Results for films with (010) faces: density of states near the Fermi level and work function

This page gives calculated density of states near the Fermi level and work function for 7 films with (010) faces. The calculations were done in the unnamed plane-wave code at the r2SCAN+rVV10 level. The structures used here come from an earlier relaxation with PBE.

| crystal | crystal structure | film | DOS within 0.2 eV of the Fermi level (states/eV per atom) | work function (eV) |
|---|---|---|---|---|
| NiPtRu2(010) | C2/m | 4.0 Å | 2.01 | 4.867 |
| Ni3RuN(010) | C2/m | 11.8 Å | 0.90 | 4.983 |
| Fe2CoNi(010) | Cm | 5.0 Å | 0.80 | 4.336 |
| Fe3CoNiPd(010) | Amm2 | 3.7 Å | 0.74 | 4.533 |
| NbSn2(010) | Fddd | 9.9 Å | 0.63 | 4.021 |
| Pt3Te2Se4(010) | C2/m | 5.8 Å | 0.59 | 5.515 |
| Ni2SiGe(010) | Pmc2_1 | 17.2 Å | 0.43 | 4.461 |

The density of states near the Fermi level and the work function show no obvious trend against each other in this set. The density of states near the Fermi level ranges from 0.43 states/eV per atom for Ni2SiGe(010) up to 2.01 states/eV per atom for NiPtRu2(010).